Elastic constant C33, density, longitudinal speed of sound and Debye temperature of crystals that contain antimony

This table holds elastic constant C33, density, longitudinal speed of sound and Debye temperature for 8 crystals that contain antimony. The values come from PET-OMat-S calculations run in UPET.

| crystal | structure | C33 (GPa) | density (g/cm³) | longitudinal speed of sound (km/s) | elastic Debye temperature (K) |
|---|---|---|---|---|---|
| AlIn4Sb5 | R3m | 76.7 | 5.16 | 3.54 | 188.22 |
| In6Sb5N | P-4m2 | 55.4 | 5.64 | 3.44 | 189.62 |
| Ga4In4Bi3SbAs4 | R3m | 85.2 | 5.96 | 3.49 | 208.77 |
| GaIn2Sb2P | P3m1 | 88.3 | 5.13 | 3.80 | 222.88 |
| AlInSbN | P3m1 | 131.1 | 5.19 | 4.16 | 227.17 |
| FeSbO3 | R3m | 118.5 | 5.44 | 4.40 | 282.79 |
| Ga3SbP2 | I-4m2 | 94.9 | 4.58 | 4.93 | 329.17 |
| Sr2VSbO6 | P4/mmm | 304.6 | 5.62 | 6.80 | 543.93 |

- Crystals with a higher Debye temperature mostly have a higher longitudinal speed of sound as well.
- The tendency does not hold for In6Sb5N and AlIn4Sb5. The Debye temperature of In6Sb5N is higher, at 189.62 K against 188.22 K, but its longitudinal speed of sound is lower: 3.44 km/s against 3.54 km/s.
- No crystal here exceeds the Debye temperature of Sr2VSbO6, which is 543.93 K, and none falls below that of AlIn4Sb5, which is 188.22 K.
- For the 5 crystals that contain indium, the mean Debye temperature is 207.33 K. For all other crystals it is 385.30 K.